### Calculated volume per atom and lattice parameter c of crystals of space group Pmn2_1 that contain carbon

Listed below are the volume per atom and lattice parameter c of 9 crystals of space group Pmn2_1 that contain carbon, as calculated in GPAW 26.7.0 with PBE.

```
crystal  volume per atom (Å³)   c (Å)
Ru2TeC                 15.578  5.4853
Si2GeC                 15.207  4.9157
TiCO4                  13.600  5.9994
Ti2SiC                 12.369  4.8646
VWC                    11.774  4.6199
Co2CS                  11.120  5.2127
Ir2B3C                 10.158  4.7629
Os2B3C                  9.055  4.6071
Ru2B3C                  8.897  4.6062
```

The largest volume per atom in the table belongs to Ru2TeC, at 15.578 Å³, while the smallest is that of Ru2B3C, at 8.897 Å³. On the whole, the volume per atom is larger where the lattice parameter c is larger. Compared with Ti2SiC, Co2CS has the larger lattice parameter c (5.2127 Å against 4.8646 Å) and nevertheless the smaller volume per atom (11.120 Å³ against 12.369 Å³), contrary to the tendency.